**Results for crystals that contain germanium: volume per atom, effective hole mass and minimum direct gap**

Here you'll find 6 crystals that contain germanium. For each, the volume per atom, effective hole mass and minimum direct gap were calculated with PBE in VASP.

| crystal | volume per atom (Å³) | hole mass (mₑ) | minimum direct gap (eV) |
|---|---|---|---|
| HfGe2SnO8 (I-4m2) | 11.9 | 2.63 | 2.11 |
| CsGeCl3 (R3m) | 33.6 | 0.28 | 2.08 |
| Ge5SnN8 (F-43m) | 10.8 | 0.97 | 1.41 |
| ZrSi2GeO8 (I-4m2) | 10.5 | 2.10 | 1.26 |
| HfSiGe2Sn4O16 (Fmmm) | 11.3 | 1.94 | 1.08 |
| Ge3SnO8 (Cmmm) | 10.5 | 1.42 | 0.84 |

Among these, HfGe2SnO8 has the largest minimum direct gap (2.11 eV) and Ge3SnO8 has the smallest minimum direct gap (0.84 eV). Crystals with a larger volume per atom tend to have a larger minimum direct gap as well. Not every pair fits. The volume per atom of CsGeCl3 is larger than that of HfGe2SnO8 (33.6 Å³ against 11.9 Å³), and still the minimum direct gap of CsGeCl3 is smaller (2.08 eV against 2.11 eV).